For 13 sheets that contain sulfur we computed the ionisation energy and electron affinity with HSE06@PBE in GPAW 26.7.0, and the results are collected in the table. The crystal structures were relaxed beforehand with PBE, a different method from the one used for these values.

| crystal | ionisation energy (eV) | electron affinity (eV) |
|---|---|---|
| Zr2SeS3 | 6.68 | 4.9 |
| Pb2SO | 4.94 | 2.8 |
| Re2WS6 | 5.07 | 4.1 |
| Sb4Se3S3 | 5.60 | 4.1 |
| PbSnS2 | 4.79 | 3.1 |
| Ga2TeS | 6.02 | 3.8 |
| SiGeSn2Se2S6 | 6.74 | 5.5 |
| PbPS3 | 6.63 | 3.8 |
| Zr2Se3S | 6.22 | 4.8 |
| SiGeSn2S8 | 7.01 | 5.5 |
| Sn2Pb2SO3 | 5.11 | 2.3 |
| WSeS | 5.53 | 3.4 |
| Ga3SeS2 | 6.38 | 3.4 |

Among these crystals, PbSnS2 has the lowest ionisation energy, 4.79 eV, while SiGeSn2S8 has the highest ionisation energy, 7.01 eV. There is a tendency in the table: a larger electron affinity mostly comes with a higher ionisation energy. An example that breaks the trend is Re2WS6, which has a larger electron affinity than Ga3SeS2 (4.1 eV and 3.4 eV) but an ionisation energy that is lower (5.07 eV and 6.38 eV). Averaged over the 4 crystals that contain lead, the ionisation energy is 5.37 eV. For the remaining crystals the average is 6.14 eV.